**Calculated substitution energy, change in volume per atom and distance to the site's neighbours for point defects in crystals that contain silicon**

Below are the substitution energy, change in volume per atom and distance to the site's neighbours for 14 point defects in crystals that contain silicon, calculated with HSE06 as implemented in the unnamed code.

```
crystal      crystal structure                      defect  substitution energy (eV)  change in volume (%)  mean distance to neighbours (Å)
FeSi                 CsCl type  Sn-doped, cell of 32 atoms                       3.5                   3.1                            2.447
Y2Si2O7                 P2_1/m  Se-doped, cell of 44 atoms                       4.8                   3.0                            2.170
Ni2Si3                P6_3/mmc  Al-doped, cell of 30 atoms                       1.8                   2.4                            2.505
ZnAg2SiO4                   Pc  Cd-doped, cell of 32 atoms                       1.1                   2.2                            2.154
SiS2                     I-42d  In-doped, cell of 48 atoms                       2.3                   1.7                            2.450
MgGa2SiN4                I-42m  In-doped, cell of 40 atoms                       1.5                   1.6                            2.110
Zr3Ti3SiGe2              P-62m  Bi-doped, cell of 54 atoms                       1.1                   1.2                            2.901
NiSi2                 fluorite  Be-doped, cell of 24 atoms                       2.3                   0.5                            2.330
Ti5Si3                P6_3/mcm  Nb-doped, cell of 48 atoms                       0.1                   0.3                            2.618
Nb5Si3                P6_3/mcm  As-doped, cell of 32 atoms                      −0.1                   0.2                            2.821
NiSi                     P2_13  Al-doped, cell of 32 atoms                      −1.1                   0.1                            2.455
MoSi2                   I4/mmm   W-doped, cell of 27 atoms                       0.5                   0.1                            2.603
Zr5Si3                P6_3/mcm  Nb-doped, cell of 32 atoms                       0.0                  −0.9                            2.767
BaSi2                   P6/mmm  Ca-doped, cell of 36 atoms                       0.5                  −1.3                            3.403
```

Looking at the substitution energy, the extremes are Se-doped Y2Si2O7 at 4.8 eV and Al-doped NiSi at −1.1 eV. Crystals with a larger change in volume per atom tend to have a higher substitution energy as well, though the trend is not strict. This does not hold for Cd-doped ZnAg2SiO4 and Be-doped NiSi2: the change in volume per atom of Cd-doped ZnAg2SiO4 is larger (2.2 % compared with 0.5 %), but its substitution energy is lower, 1.1 eV against 2.3 eV.